### Table of crystals of two elements with their band gaps

For 17 crystals of two elements, the table gives band gaps. Everything in it was computed with r2SCAN+D4 in the unnamed code. The mean atomic mass doesn't come out of the calculations at all. It is fixed by the formula.

| crystal | structure | band gap (eV) | mean atomic mass (u) |
|---|---|---|---|
| SnSe | Fm-3m | 0.37 | 98.84 |
| TiBr3 | P-1 | 0.53 | 71.89 |
| PbF2 | fluorite | 4.93 | 81.73 |
| CrBr2 | C2/m | 0.83 | 70.60 |
| PbS | Cmcm | 1.40 | 119.63 |
| HgBr | I4/mmm | 2.34 | 140.25 |
| CuCl2 | C2/m | 0.70 | 44.82 |
| Hf3Si2 | P4/mbm | 0.00 | 118.33 |
| SiS2 | I-42d | 3.42 | 30.74 |
| KBr | CsCl type | 4.82 | 59.50 |
| FeBr3 | R-3 | 0.94 | 73.89 |
| SnSe | Cmcm | 0.45 | 98.84 |
| MnBr2 | Fd-3m | 2.52 | 71.58 |
| MgB2 | AlB2 type | 0.00 | 15.31 |
| RbBr | zinc blende | 4.66 | 82.69 |
| MgC2 | rutile | 2.92 | 16.11 |
| CaCl2 | P4_2/mnm | 5.92 | 36.99 |

There's no clear trend linking the band gap to the mean atomic mass among these crystals.